Poisson's ratio and shear modulus across a set of elemental crystals

This section collects the Poisson's ratio and shear modulus of 9 elemental crystals. Every value was obtained from vdW-DF-C09 calculations carried out in SIESTA.

| crystal | structure | Poisson's ratio | shear modulus (GPa) |
|---|---|---|---|
| Si | R-3 | 0.193 | 63 |
| Si | Ia-3 | 0.216 | 59 |
| Fe | bcc | 0.238 | 95 |
| Ir | fcc | 0.242 | 227 |
| Rh | fcc | 0.257 | 169 |
| Si | Cmcm | 0.265 | 44 |
| Mo | bcc | 0.300 | 131 |
| Co | fcc | 0.301 | 117 |
| Pd | fcc | 0.381 | 53 |

Among all entries, the highest shear modulus is found for Ir and the lowest shear modulus for Si (Cmcm), with values of 227 GPa and 44 GPa respectively. Comparing the shear modulus with the Poisson's ratio across the table reveals no clear trend. Separating the table into the 3 crystals that contain silicon and the rest gives mean values of the shear modulus of 55 GPa and 132 GPa respectively.